Calculated minimum direct gaps of 16 crystals that contain magnesium (HSE06@PBE, GPAW 26.7.0). The crystal structures had been relaxed with r2SCAN before these calculations. The mean atomic mass column comes from the formula alone.

```
crystal     structure  minimum direct gap (eV)  mean atomic mass (u)
MgSnTeSe         Ima2                      0.6                 87.40
MgS2             R-3m                      2.1                 29.48
MgZnO2         Pmc2_1                      3.9                 30.42
Mg2GeSnO4          Cm                      3.3                 37.99
MgAl2SnO6         R32                      3.3                 29.30
Mg2SnO4          Imma                      4.4                 33.05
Mg4HfSiO8        C2/m                      5.3                 30.84
Mg3Zn3TeS5       P3m1                      1.3                 46.41
MgZrO3            R3c                      6.8                 32.71
Mg2SiO4          Pbam                      6.6                 20.10
MgHgS2            R3m                      1.7                 72.25
MgSnO2         P2_1/m                      3.2                 43.75
CsMgBiH6         P3m1                      4.1                 41.36
BaMgSn2O6      P4/mmm                      3.0                 49.50
K2MgC2O6         R-3m                      6.2                 20.23
Mg2SeS           Pmmn                      3.0                 39.91
```

The minimum direct gap is largest for MgZrO3 (6.8 eV) and smallest for MgSnTeSe (0.6 eV). As the minimum direct gap rises, the mean atomic mass mostly falls. The trend does not hold for CsMgBiH6 and MgS2. CsMgBiH6 has the larger minimum direct gap, 4.1 eV against 2.1 eV, but its mean atomic mass is higher, 41.36 u against 29.48 u. Another exception: MgZrO3 exceeds MgAl2SnO6 in minimum direct gap (6.8 eV against 3.3 eV), while its mean atomic mass of 32.71 u is higher than the 29.30 u of MgAl2SnO6.